Calculated maximum shift of a host atom, defect formation energy and outward shift of the neighbours of point defects in crystals that contain beryllium

The table below lists the maximum shift of a host atom, defect formation energy and outward shift of the neighbours of 12 point defects in crystals that contain beryllium, all calculated with PET-MAD-S 1.6 in UPET 0.3.1.

| crystal | crystal structure | defect | max. shift of a host atom (Å) | defect formation energy (eV) | mean outward shift of neighbours (Å) |
|---|---|---|---|---|---|
| BeAu | P2_13 | Be-on-Au antisite, cell of 32 atoms | 0.171 | 0.7 | 0.0 |
| Be4CdCu | F-43m | Be vacancy, cell of 23 atoms | 0.099 | 0.7 | 0.0 |
| HfBe2 | P6/mmm | Be vacancy, cell of 35 atoms | 0.198 | 1.3 | 0.1 |
| BeCd3Se2S2 | Cmm2 | Cd-on-Be antisite, cell of 32 atoms | 0.374 | 0.5 | 0.3 |
| Be2Cd2TeS3 | P3m1 | S vacancy (next to 1 Be), cell of 31 atoms | 0.913 | 1.9 | 0.9 |
| BeSiN2 | I-42d | Be-on-Si antisite, cell of 32 atoms | 0.042 | 4.7 | 0.0 |
| ZnBe3SeO3 | Pm | Zn vacancy, cell of 31 atoms | 0.239 | 0.9 | 0.2 |
| Be | hcp | Be vacancy, cell of 35 atoms | 0.025 | 1.0 | 0.0 |
| Be2AlGaIr4 | R-3m | Ir vacancy (next to 1 Al, 4 Be and 3 Ga), cell of 31 atoms | 0.171 | 1.7 | -0.1 |
| YTaBe2Si2 | P-3m1 | Ta vacancy, cell of 23 atoms | 0.098 | 2.2 | 0.0 |
| Ca2Be4As3P | Cm | P vacancy, cell of 49 atoms | 0.370 | 4.0 | 0.0 |
| LiBe2 | cubic Laves | Be vacancy, cell of 47 atoms | 0.045 | 1.3 | 0.0 |

On the whole, a larger maximum shift of a host atom goes with a larger outward shift of the neighbours in this table. Against this trend, the Ir vacancy in Be2AlGaIr4 has a larger maximum shift of a host atom than the Be-on-Si antisite in BeSiN2 (0.171 Å and 0.042 Å), but an outward shift of the neighbours that is smaller, -0.1 Å as opposed to 0.0 Å.